We report the ionisation energy, electron affinity and minimum direct gap of 8 films that contain germanium. All values were computed with HISS in the unnamed code. All structures had been relaxed with HSE06 before these calculations.

| crystal | crystal structure | film | ionisation energy (eV) | electron affinity (eV) | minimum direct gap (eV) |
|---|---|---|---|---|---|
| Ag2GeTeS2(100) | Imm2 | 6.2 Å | 6.080 | 4.393 | 1.901 |
| GeO2(101) | P4_12_12 | 8.2 Å | 10.546 | 4.252 | 6.328 |
| In2GeTe(110) | I-42d | 6.8 Å | 5.132 | 4.131 | 1.189 |
| Ga2GeTe(110) | I-42d | 8.4 Å | 5.168 | 3.807 | 1.759 |
| GeN2(001) | Pa-3 | 11.7 Å | 5.854 | 2.889 | 3.436 |
| Ca2Ge3O8(110) | C2/m | 10.3 Å | 8.390 | 2.605 | 5.811 |
| SrGeF6(110) | Fm-3m | 14.9 Å | 10.450 | 2.333 | 8.117 |
| K2Ge2Pb2O7(10-10) | P-3 | 15.0 Å | 6.086 | 1.838 | 4.300 |

Among these crystals, the ionisation energy is highest for GeO2(101) (10.546 eV). It is lowest for In2GeTe(110) (5.132 eV). In most cases, the crystals with a higher ionisation energy also have a larger minimum direct gap. Ag2GeTeS2(100) and GeN2(001) run against this trend. Ag2GeTeS2(100) has the higher ionisation energy (6.080 eV against 5.854 eV). Yet its minimum direct gap is smaller (1.901 eV against 3.436 eV). The 3 crystals that contain tellurium have a mean ionisation energy of 5.460 eV. The remaining crystals average 8.265 eV.